For 8 crystals of space group P4/mmm, the mean nearest-neighbour distance and minimum optical phonon frequency have been calculated with MACE-MPA-0, using MACE. The results are collected in the table below.

```
crystal     mean nearest-neighbour distance (Å)  min. optical phonon at Γ (cm⁻¹)
BaCaMg2O4                                 2.197                          -170.89
Ga2Cu                                     2.564                            71.95
Ti2MnFe                                   2.565                           166.92
TaNbSiC                                   2.396                           -30.42
Ti2FeRu                                   2.604                           155.36
La2AlNiO6                                 2.070                            68.23
Na5CoSO2                                  2.232                            75.84
BaSrHfTiO6                                2.171                          -252.47
```

- On the whole, mean nearest-neighbour distance and minimum optical phonon frequency move in the same direction across the table, although individual crystals depart from this.
- One departure from the trend concerns BaCaMg2O4 and La2AlNiO6. With a mean nearest-neighbour distance of 2.197 Å, BaCaMg2O4 lies above La2AlNiO6 at 2.070 Å, but its minimum optical phonon frequency, -170.89 cm⁻¹, is lower than that of La2AlNiO6, 68.23 cm⁻¹.
- At the upper end of the range, Ti2MnFe reaches a minimum optical phonon frequency of 166.92 cm⁻¹. At the lower end stands BaSrHfTiO6, with -252.47 cm⁻¹.

As is customary, imaginary phonon frequencies are reported in the table as negative numbers. Their occurrence indicates that this form of the structure is not stable.